I ran PBE calculations in the unnamed plane-wave code on 9 crystals of space group P2_13, and the table below collects their density and volume per atom. The mean atomic mass needs no calculation. It is fixed by the formula.

```json
[
  {"crystal": "WBi", "density (g/cm³)": 15.54, "mean atomic mass (u)": 196.4, "volume per atom (Å³)": 21.0},
  {"crystal": "CoSi", "density (g/cm³)": 6.64, "mean atomic mass (u)": 43.5, "volume per atom (Å³)": 10.9},
  {"crystal": "GaMo", "density (g/cm³)": 8.78, "mean atomic mass (u)": 82.8, "volume per atom (Å³)": 15.7},
  {"crystal": "RuSi", "density (g/cm³)": 8.08, "mean atomic mass (u)": 64.6, "volume per atom (Å³)": 13.3},
  {"crystal": "Sn", "density (g/cm³)": 7.01, "mean atomic mass (u)": 118.7, "volume per atom (Å³)": 28.1},
  {"crystal": "AlPt", "density (g/cm³)": 12.42, "mean atomic mass (u)": 111.0, "volume per atom (Å³)": 14.8},
  {"crystal": "HfBr", "density (g/cm³)": 9.66, "mean atomic mass (u)": 129.2, "volume per atom (Å³)": 22.2},
  {"crystal": "RuBi", "density (g/cm³)": 12.96, "mean atomic mass (u)": 155.0, "volume per atom (Å³)": 19.9},
  {"crystal": "WSb", "density (g/cm³)": 13.37, "mean atomic mass (u)": 152.8, "volume per atom (Å³)": 19.0}
]
```

I see a tendency for a larger volume per atom to go with a higher mean atomic mass. It is not without exceptions. Compare Sn with RuBi: Sn has the larger volume per atom (28.1 Å³ versus 19.9 Å³), but a mean atomic mass (118.7 u) that is lower than that of RuBi (155.0 u). I find the largest volume per atom for Sn (28.1 Å³) and the smallest for CoSi (10.9 Å³).